Calculated values of minimum direct gaps across crystals of space group Cm

What follows is a table of minimum direct gaps for 6 crystals of space group Cm, computed with VASP at the r2SCAN level. The calculations start from crystal structures that had previously been relaxed with r2SCAN+rVV10. The mean atomic mass in the table is not a result of the calculations but follows directly from the chemical formula.

```
crystal,mean atomic mass (u),minimum direct gap (eV)
Ga3AsSeS2,61.0,0.6
Au3AsSeS2,115.6,1.2
Tl3AsSeS2,118.7,1.2
W3Te5O,133.9,1.0
W3Te5S,135.7,1.1
W3Te5Se,140.9,1.1
```

There is no evident connection between the mean atomic mass and the minimum direct gap of the crystals listed here.